The table below gives the effective electron mass, lattice parameter b and effective hole mass of 14 crystals of space group Pm that contain nitrogen, calculated with LDA in CP2K.

<table>
<tr><th>crystal</th><th>electron mass (mₑ)</th><th>b (Å)</th><th>hole mass (mₑ)</th></tr>
<tr><td>Si3Ge2SnN8</td><td>0.40</td><td>3.0217</td><td>1.19</td></tr>
<tr><td>MgZn2Al2Si3N8</td><td>0.42</td><td>3.0278</td><td>0.99</td></tr>
<tr><td>AlGa4In3N8</td><td>0.12</td><td>3.2746</td><td>0.36</td></tr>
<tr><td>Al2GaBN4</td><td>0.38</td><td>2.9700</td><td>0.71</td></tr>
<tr><td>ScAlIn2N4</td><td>0.24</td><td>3.3810</td><td>0.50</td></tr>
<tr><td>GaInB2N4</td><td>0.28</td><td>2.7434</td><td>0.49</td></tr>
<tr><td>Si3Ge2CN8</td><td>0.60</td><td>2.8806</td><td>1.09</td></tr>
<tr><td>GaIn2BN4</td><td>0.16</td><td>3.1770</td><td>0.30</td></tr>
<tr><td>Si2Ge3SnN8</td><td>0.35</td><td>3.0447</td><td>1.21</td></tr>
<tr><td>MgScGaSnN4</td><td>0.24</td><td>3.3394</td><td>0.72</td></tr>
<tr><td>Al2GaInN4</td><td>0.21</td><td>3.1954</td><td>0.58</td></tr>
<tr><td>ZrSi3Ge2N8</td><td>0.85</td><td>3.0128</td><td>1.20</td></tr>
<tr><td>Sc2GaBN4</td><td>0.76</td><td>3.0120</td><td>1.10</td></tr>
<tr><td>Y2GaBN4</td><td>0.99</td><td>3.2456</td><td>0.66</td></tr>
</table>

There is a general tendency for a larger effective electron mass to be accompanied by a larger effective hole mass. One departure from the tendency involves Y2GaBN4 and Si2Ge3SnN8. Although Y2GaBN4 has the larger effective electron mass of the two, at 0.99 mₑ against 0.35 mₑ, its effective hole mass of 0.66 mₑ is smaller than the 1.21 mₑ of Si2Ge3SnN8. Taking the 5 crystals that contain indium separately gives a mean effective hole mass of 0.45 mₑ, while the remaining crystals average 0.99 mₑ. The values of effective hole mass span the interval between GaIn2BN4, with 0.30 mₑ, and Si2Ge3SnN8, with 1.21 mₑ.